This entry covers 15 crystals of space group P4/mmm that contain oxygen. Their density, formation energy and lattice parameter a were calculated with mBEEF, using VASP. The mean atomic mass needs no calculation. The formula fixes it.

```
crystal    density (g/cm³)  formation energy (eV/atom)  mean atomic mass (u)  a (Å)
LaLu2YO6               7.5                     -3.2174                  67.4   4.20
LaYIn2O6               6.6                     -2.3124                  55.3   4.12
BaTa2PbO6              9.9                     -2.5788                  80.2   4.06
BaSrTa2O6              8.5                     -3.0623                  68.3   4.06
BaCaTa2O6              8.0                     -3.0160                  63.5   4.04
LaYSc2O6               5.2                     -3.4842                  41.4   4.03
Ba2TaFeO6              7.4                     -2.8435                  60.7   4.02
TaFePb2O6              9.6                     -1.9226                  74.7   3.99
Sr2TaFeO6              6.6                     -2.8600                  50.8   3.96
Ca2TaFeO6              5.6                     -2.7955                  41.3   3.91
LaYTi2O6               5.9                     -3.3339                  42.0   3.90
BaAl2SnO6              6.3                     -2.4330                  40.6   3.80
Al2SnPbO6              7.6                     -2.0085                  47.6   3.75
SrAl2SnO6              5.8                     -2.4825                  35.6   3.74
LaYAl2O6               6.0                     -3.5627                  37.8   3.73
```

The largest lattice parameter a here is 4.20 Å, for LaLu2YO6. The smallest is 3.73 Å, for LaYAl2O6. Sorting by mean atomic mass roughly sorts by lattice parameter a in the same direction. The match is not exact. TaFePb2O6 has a higher mean atomic mass than LaYIn2O6, at 74.7 u against 55.3 u. Yet its lattice parameter a is smaller, at 3.99 Å against 4.12 Å. Averaged over the 4 crystals that contain aluminium, the lattice parameter a is 3.75 Å. Averaged over all others, it is 4.03 Å.